The table below lists the calculated work function and density of states near the Fermi level of 13 films that contain oxygen. All values were obtained with PBE in Quantum ESPRESSO. The crystal structures used here had previously been relaxed with PBEsol.

```
crystal         crystal structure                     film  work function (eV)  DOS within 0.2 eV of the Fermi level (states/eV per atom)
Ru2W2SeO7(010)                  –  14 Å, Se at the surface                 4.7                                                      0.444
RuWO4(010)                      –   14 Å, O at the surface                 5.2                                                      0.413
IrO2(100)                       –   11 Å, O at the surface                 6.0                                                      0.793
CsSeO4(001)              I4_1/amd                   14.6 Å                 7.3                                                      1.350
CuO(101)                 P4_2/mmc                   10.1 Å                 5.3                                                      0.594
Sr2VO4(001)                I4/mmm                   18.8 Å                 1.8                                                      0.343
Li2CuO2(010)                 Immm                    5.5 Å                 3.1                                                      0.688
PtRhO4(010)                  Cmmm                   12.8 Å                 6.5                                                      0.606
NaMoSO(11-20)                 R3m                    7.6 Å                 2.7                                                      0.359
CdCu2O3(001)                    –   7 Å, Cu at the surface                 5.7                                                      0.817
Cr2SeO3(100)                    –   9 Å, Se at the surface                 5.4                                                      0.404
Ag3O4(010)                 P2_1/c                   13.8 Å                 6.1                                                      0.575
AgO(101)                 P4_2/mmc                   11.1 Å                 5.4                                                      0.488
```

Among these crystals, CsSeO4(001) has the largest work function, at 7.3 eV, and Sr2VO4(001) the smallest, at 1.8 eV. Read row by row, the table suggests that the work function mostly follows the density of states near the Fermi level upward. One departure from the rule concerns Li2CuO2(010) and Cr2SeO3(100). Although Li2CuO2(010) has the higher density of states near the Fermi level (0.688 states/eV per atom, compared with 0.404 states/eV per atom), its work function of 3.1 eV is smaller than the 5.4 eV of Cr2SeO3(100).